Crystals that contain indium: minimum optical phonon frequency, formation energy and maximum zone-centre phonon frequency without LO shift

We calculate the minimum optical phonon frequency, formation energy and maximum zone-centre phonon frequency without LO shift of 13 crystals that contain indium with PET-OMat-S, using UPET, and collect the results in the table below. We take the mean atomic mass from the formula, not from the calculations.

```
crystal,structure,min. optical phonon at Γ (cm⁻¹),formation energy (eV/atom),mean atomic mass (u),"max. phonon at Γ, no LO shift (cm⁻¹)"
GaInN2,Cm,90,-0.1898,53.14,639.3
GaIn6As6N,R3m,-99,-0.0491,87.30,480.0
Al2Ga3InN6,P31m,134,-0.7336,38.50,722.5
LuMnIn2Ni4,R-3m,72,-0.2398,86.79,216.3
InBSbP,P3m1,-40,0.1047,69.59,757.2
In2NiSn,P4/mmm,-50,0.0265,101.76,132.7
NaLiIn2Te2,P-3m1,54,-0.3901,85.80,202.7
Al7In,P4/mmm,78,0.0808,37.96,287.5
InAgSe2,P4/nmm,25,-0.2935,95.16,184.7
YInN2,Cm,93,-0.7734,57.94,546.1
InFePd6,P4/mmm,93,-0.2742,101.15,206.0
GaIn3SbP3,Pmm2,42,-0.1860,78.61,315.6
Sc2Al3InN6,C2/m,-130,-1.0409,30.81,719.4
```

- Crystals with a higher maximum zone-centre phonon frequency without LO shift mostly have a lower mean atomic mass.
- One departure is seen for InBSbP, whose maximum zone-centre phonon frequency without LO shift of 757.2 cm⁻¹ is higher than the 287.5 cm⁻¹ of Al7In, while its mean atomic mass of 69.59 u is higher than the 37.96 u of Al7In.
- Of all crystals in the table, InBSbP has the highest maximum zone-centre phonon frequency without LO shift (757.2 cm⁻¹) and In2NiSn the lowest (132.7 cm⁻¹).

We list imaginary phonon frequencies as negative numbers here. Any negative entry shows that the structure is unstable in this form.